## A table of minimum direct gaps for crystals that contain chlorine

This table gives calculated minimum direct gaps for 6 crystals that contain chlorine. The calculations used LDA and were run in GPAW 26.7.0 with local orbitals. The geometries used here had been relaxed with r2SCAN+D3(BJ) first. No calculation was needed for the mean atomic mass. It is fixed by each formula.

| crystal | structure | mean atomic mass (u) | minimum direct gap (eV) |
|---|---|---|---|
| BeCl2 | Ibam | 26.6 | 6.41 |
| HCl | I4mm | 18.2 | 4.90 |
| ZrTiCl8 | P2 | 42.3 | 2.38 |
| ZrTiP2Cl2 | Pm | 45.3 | 1.56 |
| TaI2Cl2 | Immm | 101.1 | 0.99 |
| TeCl2 | rutile | 66.2 | 0.60 |

- On the whole, the minimum direct gap drops as the mean atomic mass rises, though not in every case.
- BeCl2 and HCl are an exception. BeCl2 has a higher mean atomic mass than HCl (26.6 u and 18.2 u), but a larger minimum direct gap (6.41 eV and 4.90 eV).
- Of all entries, BeCl2 has the largest minimum direct gap (6.41 eV) and TeCl2 the smallest minimum direct gap (0.60 eV).